**Computed formation energy, density and lattice parameter a of selected crystals with the rock-salt structure that contain selenium**

The following 6 crystals with the rock-salt structure that contain selenium were calculated with r2SCAN+rVV10, using VASP. For each crystal the table shows the formation energy, density and lattice parameter a.

```
crystal,formation energy (eV/atom),density (g/cm³),a (Å)
LaSe,-2.281,6.4,6.083
YSe,-2.049,5.9,5.742
ScSe,-1.833,5.1,5.452
SnSe,-0.452,6.2,5.977
GeSe,-0.173,5.7,5.598
FeSe,-0.060,6.3,5.224
```

The lattice parameter a and the formation energy tend to move in opposite directions here: a larger lattice parameter a usually comes with a lower formation energy. SnSe and YSe go against this trend. SnSe has the larger lattice parameter a of the two (5.977 Å against 5.742 Å), yet its formation energy (-0.452 eV/atom) is higher than that of YSe (-2.049 eV/atom). The series ScSe -1.833 eV/atom, YSe -2.049 eV/atom, LaSe -2.281 eV/atom replaces one element by the next one down its group each time. The formation energy goes down at each step.